# Crystals that contain aluminium: band gap and effective electron mass

PW91 calculations in VASP 6.6.1 gave the band gap and effective electron mass listed here for 6 crystals that contain aluminium. Relaxation of the structures was done earlier with PBE, not with the method used here. Mean atomic masses come from the formulas, not from the calculations.

| crystal | band gap (eV) | electron mass (mₑ) | mean atomic mass (u) |
|---|---|---|---|
| Al3InO6 (Cm) | 3.09 | 0.340 | 29.2 |
| Al2GaInN4 (P-4m2) | 1.64 | 0.199 | 36.8 |
| AlCuS2 (I-42d) | 1.65 | 0.209 | 38.7 |
| Al3SbAs2 (Imm2) | 1.14 | 0.340 | 58.8 |
| Al2Ga2SbAs3 (Cm) | 0.33 | 0.050 | 67.5 |
| Al2GaInSb4 (P-4m2) | 0.30 | 0.026 | 90.7 |

- On the whole, the effective electron mass is larger where the band gap is larger.
- AlCuS2 and Al3SbAs2 are an exception. With 1.65 eV against 1.14 eV, AlCuS2 has the larger band gap, yet its effective electron mass of 0.209 mₑ is smaller than the 0.340 mₑ of Al3SbAs2.
- Averaged over the 3 crystals that contain gallium, the effective electron mass is 0.092 mₑ. For the others it is 0.296 mₑ.